I used CP2K with LDA to calculate the bulk modulus and mean nearest-neighbour distance of 12 crystals of space group I4/mmm. The table collects the results. I did not calculate the mean atomic mass. It follows directly from the formula of each crystal.

```json
[
  {"crystal": "CuO", "bulk modulus (GPa)": 224, "mean atomic mass (u)": 39.77, "mean nearest-neighbour distance (Å)": 2.068},
  {"crystal": "MnSi2", "bulk modulus (GPa)": 209, "mean atomic mass (u)": 37.04, "mean nearest-neighbour distance (Å)": 2.388},
  {"crystal": "YSc2InN4", "bulk modulus (GPa)": 203, "mean atomic mass (u)": 43.71, "mean nearest-neighbour distance (Å)": 2.285},
  {"crystal": "Al", "bulk modulus (GPa)": 83, "mean atomic mass (u)": 26.98, "mean nearest-neighbour distance (Å)": 2.635},
  {"crystal": "Ca4P2O", "bulk modulus (GPa)": 70, "mean atomic mass (u)": 34.04, "mean nearest-neighbour distance (Å)": 2.489},
  {"crystal": "Ge", "bulk modulus (GPa)": 67, "mean atomic mass (u)": 72.63, "mean nearest-neighbour distance (Å)": 2.408},
  {"crystal": "Ca4As2O", "bulk modulus (GPa)": 65, "mean atomic mass (u)": 46.59, "mean nearest-neighbour distance (Å)": 2.526},
  {"crystal": "Pb3SeS2", "bulk modulus (GPa)": 63, "mean atomic mass (u)": 127.45, "mean nearest-neighbour distance (Å)": 2.900},
  {"crystal": "Ge3Te2S", "bulk modulus (GPa)": 61, "mean atomic mass (u)": 84.19, "mean nearest-neighbour distance (Å)": 2.739},
  {"crystal": "Ca4Sb2O", "bulk modulus (GPa)": 57, "mean atomic mass (u)": 59.98, "mean nearest-neighbour distance (Å)": 2.626},
  {"crystal": "Sn", "bulk modulus (GPa)": 57, "mean atomic mass (u)": 118.71, "mean nearest-neighbour distance (Å)": 3.230},
  {"crystal": "Ca4Bi2O", "bulk modulus (GPa)": 53, "mean atomic mass (u)": 84.90, "mean nearest-neighbour distance (Å)": 2.651}
]
```

I find that a higher bulk modulus usually goes with a smaller mean nearest-neighbour distance here. I note Pb3SeS2 and Ca4Sb2O as one departure from the rule. The bulk modulus of Pb3SeS2 (63 GPa) is higher than that of Ca4Sb2O (57 GPa), and still its mean nearest-neighbour distance, 2.900 Å, is larger than 2.626 Å. For the crystals that contain calcium, 4 in all, the bulk modulus averages 61 GPa, while the others average 121 GPa. The bulk modulus ranges from 53 GPa for Ca4Bi2O to 224 GPa for CuO.